Minimum direct gaps of crystals that contain calcium

This report covers 8 crystals that contain calcium. Their minimum direct gaps were obtained from TPSS calculations carried out with Quantum ESPRESSO. We did not relax the structures with the same method. They had been relaxed with r2SCAN before these calculations. Unlike the other columns, the mean atomic mass needs no calculation. It follows from the formula.

| crystal | structure | minimum direct gap (eV) | mean atomic mass (u) |
|---|---|---|---|
| SrCaSi | Pnma | 0.488 | 52 |
| CaZn2O3 | P3m1 | 1.408 | 36 |
| BaCaTi2O6 | Pmm2 | 2.518 | 37 |
| CaHF | P4/nmm | 3.138 | 20 |
| NaCaBr3 | cubic perovskite | 3.802 | 61 |
| BaCaZrHfO6 | Pm | 3.876 | 54 |
| Ca4Cl5F3 | P-43m | 5.630 | 33 |
| BaCaF4 | P4/mmm | 7.126 | 42 |

Knowing the minimum direct gap of a crystal in this table tells you little about its mean atomic mass.